Here we compare bulk modulus, electronic permittivity, band gap and elastic constant C33 for 8 crystals that contain hydrogen. The values come from calculations with PBE, run in VASP.

<table>
<tr><th>crystal</th><th>bulk modulus (GPa)</th><th>electronic relative permittivity</th><th>band gap (eV)</th><th>C33 (GPa)</th></tr>
<tr><td>YHF2 (P4/mmm)</td><td>56.82</td><td>2.3</td><td>4.051</td><td>93</td></tr>
<tr><td>AgHF2 (R-3m)</td><td>37.94</td><td>2.3</td><td>1.657</td><td>58</td></tr>
<tr><td>CsRb3H2Br2 (I4/mmm)</td><td>11.25</td><td>2.6</td><td>2.781</td><td>25</td></tr>
<tr><td>Cs2SnH6O6 (R-3)</td><td>19.59</td><td>2.7</td><td>3.507</td><td>21</td></tr>
<tr><td>Na2HCl (R-3m)</td><td>21.84</td><td>2.8</td><td>3.973</td><td>42</td></tr>
<tr><td>KNaHI (P4mm)</td><td>11.81</td><td>2.8</td><td>3.483</td><td>24</td></tr>
<tr><td>CaMgHN (I4_1md)</td><td>67.86</td><td>6.0</td><td>1.589</td><td>96</td></tr>
<tr><td>BaLiPdH3 (P6_3/mmc)</td><td>38.88</td><td>6.7</td><td>1.276</td><td>102</td></tr>
</table>

The highest bulk modulus belongs to CaMgHN (67.86 GPa). The lowest bulk modulus belongs to CsRb3H2Br2 (11.25 GPa). In most cases, the bulk modulus is higher when the elastic constant C33 is higher. This is a tendency, not a law. Take CsRb3H2Br2 and Cs2SnH6O6. CsRb3H2Br2 has the higher elastic constant C33, 25 GPa against 21 GPa. But its bulk modulus is lower, 11.25 GPa against 19.59 GPa.